This table holds calculated values of the mean nearest-neighbour distance and effective electron mass for 16 crystals of space group Pm. The calculations were done in VASP at the PBE level. The mean atomic mass follows from the formula and does not depend on the calculations.

```
crystal        mean atomic mass (u)  mean nearest-neighbour distance (Å)  electron mass (mₑ)
Si3Ge3N8                         30                                1.779               0.368
Zr2Si3GeN8                       32                                1.810               0.597
Mg8TeSeS6                        37                                2.492               0.239
Si2GePbO8                        39                                1.861               0.314
MgSnO2                           44                                2.052               0.663
Zr2As3S12N                       45                                2.122               0.630
YScInN3                          48                                2.320               0.468
AlGa3In4N8                       50                                2.018               0.081
Zn7HgS8                          57                                2.369               0.155
Hf2GeSn3N8                       64                                1.996               0.220
Zn2Cd2SeS3                       66                                2.444               0.122
Cd3HgSb4S8Cl4                    71                                2.553               0.459
Zn4TeSe2S                        72                                2.445               0.106
MgZnCdHgSe4                      90                                2.565               0.071
Sc2BiSbTe4Se2                   109                                2.833               0.401
Cd3PbTe2Se2                     120                                2.772               0.290
```

The largest mean nearest-neighbour distance in the table belongs to Sc2BiSbTe4Se2 (2.833 Å). The smallest mean nearest-neighbour distance belongs to Si3Ge3N8 (1.779 Å). Crystals with a larger mean nearest-neighbour distance mostly have a higher mean atomic mass as well, although this is a tendency rather than a strict rule. An exception appears with Mg8TeSeS6 and Hf2GeSn3N8. The mean atomic mass of Mg8TeSeS6 is lower (37 u, against 64 u for Hf2GeSn3N8), even though Mg8TeSeS6 has the larger mean nearest-neighbour distance (2.492 Å, against 1.996 Å). These calculations are silent on whether the crystals can be made in practice. Several of them may exist only on paper.